**The distance to the site's neighbours and maximum gap near the Fermi level of point defects in crystals that contain lead**

This table collects calculated distance to the site's neighbours and maximum gap near the Fermi level for 8 point defects in crystals that contain lead. The calculations were carried out in the unnamed plane-wave code with r2SCAN+rVV10.

```
crystal   crystal structure                      defect  mean distance to neighbours (Å)  max. gap near the Fermi level (eV)
SnPb2I6               P-3m1  Te-doped, cell of 36 atoms                            3.100                               2.047
PbTiO3                 P4mm  Ge-doped, cell of 40 atoms                            2.542                               1.832
Ti3Pb2O8               C2/m  Sb-doped, cell of 26 atoms                            1.994                               1.746
PbO                  P6_3mc  Sb-doped, cell of 32 atoms                            2.072                               1.532
Pb7Se2S5                P-1  Al-doped, cell of 28 atoms                            2.733                               0.810
PbTe              rock salt  Nb-doped, cell of 32 atoms                            3.030                               0.543
Zn3Pb5O8               P4mm  Sb-doped, cell of 32 atoms                            2.074                               0.491
Pb3TeSeS               P3m1  Ga-doped, cell of 24 atoms                            2.874                               0.264
```

Looking at the distance to the site's neighbours, the two ends of the range are Te-doped SnPb2I6 at 3.100 Å and Sb-doped Ti3Pb2O8 at 1.994 Å. No clear trend links the maximum gap near the Fermi level to the distance to the site's neighbours in this set of results. Sb-doped PbO (distance to the site's neighbours 2.072 Å) and Sb-doped Zn3Pb5O8 (distance to the site's neighbours 2.074 Å) are nearly identical in distance to the site's neighbours but not in maximum gap near the Fermi level, which is 1.532 eV and 0.491 eV respectively.